**Calculated volume per atom, Poisson's ratio and density for crystals of three elements**

Using MACE 0.3.16 with MACE-MPA-0+D3(BJ), we computed the volume per atom, Poisson's ratio and density of 11 crystals of three elements. The table gives the values.

\begin{tabular}{lrrrr}
\hline
crystal & structure & volume per atom (Å³) & Poisson's ratio & density (g/cm³) \\
\hline
Ga5BN6 & R3 & 10.23 & 0.2571 & 6.00 \\
Ga2SeS & P-6m2 & 23.53 & 0.2621 & 4.42 \\
Al8Se7S & Cm & 24.21 & 0.2673 & 3.43 \\
P8TeSe11 & P1 & 25.37 & 0.2800 & 4.07 \\
GaInAs2 & P-4m2 & 25.85 & 0.3254 & 5.37 \\
ZrTiCl8 & P2 & 27.09 & 0.2804 & 2.59 \\
In6Se5S & Cm & 29.68 & 0.2673 & 5.20 \\
In8Se7S & R3m & 29.95 & 0.2891 & 5.21 \\
TiNbI8 & C2 & 36.64 & 0.2393 & 5.24 \\
Cs2PbSe3 & C2/m & 39.95 & 0.3310 & 4.92 \\
CsLaTe2 & R-3m & 42.57 & 0.2617 & 5.14 \\
\hline
\end{tabular}

The density did not follow the Poisson's ratio in any clear way here. Of the crystals in the table, Cs2PbSe3 had the highest Poisson's ratio (0.3310) and TiNbI8 the lowest Poisson's ratio (0.2393). The Poisson's ratio hardly separated P8TeSe11 (0.2800) from ZrTiCl8 (0.2804). The density did: 4.07 g/cm³ for P8TeSe11, 2.59 g/cm³ for ZrTiCl8.